Computed density, volume per atom and effective electron mass for crystals of four elements

The table below gives the density, volume per atom and effective electron mass of 13 crystals of four elements, all calculated with optB88-vdW in CP2K.

| crystal | density (g/cm³) | volume per atom (Å³) | electron mass (mₑ) |
|---|---|---|---|
| BaSrTi2O6 (Fm-3m) | 5.5 | 12.649 | 0.581 |
| BaSrTi2O6 (P4mm) | 5.4 | 12.754 | 0.609 |
| YSc2InN4 (I-4m2) | 5.7 | 12.780 | 0.320 |
| Sr2TiSnO6 (I4/m) | 5.6 | 12.988 | 0.548 |
| CdGeSn2O4 (Cm) | 6.0 | 16.910 | 0.939 |
| Zn3HgSeS3 (P3m1) | 5.2 | 22.781 | 0.089 |
| CuBiSeCl2 (Cmcm) | 5.9 | 23.917 | 0.349 |
| Ge3PbSe2S2 (Imm2) | 5.4 | 24.747 | 0.836 |
| LiYI2F2 (R3m) | 4.1 | 25.943 | 2.552 |
| Cs2PtBr3F3 (Fmm2) | 5.0 | 27.767 | 0.604 |
| Cs2LiYCl6 (Fm-3m) | 3.3 | 28.545 | 1.449 |
| Cd3Br3ClF2 (Fmm2) | 4.0 | 30.019 | 0.277 |
| SrPbPI (R3m) | 5.5 | 34.286 | 0.311 |

Comparing density with effective electron mass across these crystals, I find no recognisable pattern. Of all the crystals here, LiYI2F2 has the largest effective electron mass (2.552 mₑ) and Zn3HgSeS3 the smallest (0.089 mₑ).